Calculated minimum direct gap and formation energy for crystals that contain lithium

Below you'll find the minimum direct gap and formation energy of 9 crystals that contain lithium. Everything was calculated in SIESTA 5.4.2 at the PBE+D3(BJ) level.

| crystal | structure | minimum direct gap (eV) | formation energy (eV/atom) |
|---|---|---|---|
| LiCl | rock salt | 6.72 | -2.10 |
| LiBr | rock salt | 5.22 | -1.83 |
| Li2SnF6 | P-31m | 4.63 | -2.97 |
| LiBr | CsCl type | 3.84 | -1.56 |
| LiGaCl4 | C2/m | 3.09 | -1.51 |
| Ba2NaLiP2 | P-62m | 0.78 | -0.97 |
| Ba2NaLiAs2 | P-62m | 0.75 | -1.04 |
| Ba2NaLiSb2 | P-62m | 0.74 | -0.98 |
| Ba2NaLiBi2 | P-62m | 0.52 | -0.89 |

LiCl has the largest minimum direct gap here, 6.72 eV. At the other end is Ba2NaLiBi2, with 0.52 eV. Crystals with a larger minimum direct gap mostly have a lower formation energy.

LiCl and Li2SnF6 don't follow the trend. The minimum direct gap of LiCl is 6.72 eV, that of Li2SnF6 4.63 eV, yet LiCl has the higher formation energy: -2.10 eV/atom against -2.97 eV/atom. The 4 crystals that contain sodium have a mean minimum direct gap of 0.70 eV, the rest 4.70 eV. In the series Ba2NaLiP2 0.78 eV, Ba2NaLiAs2 0.75 eV, Ba2NaLiSb2 0.74 eV, Ba2NaLiBi2 0.52 eV, one element moves down its group, and minimum direct gap decreases every time.

Not all of these crystals are known to be makeable. Some exist only on paper, and calculations like these don't settle the question.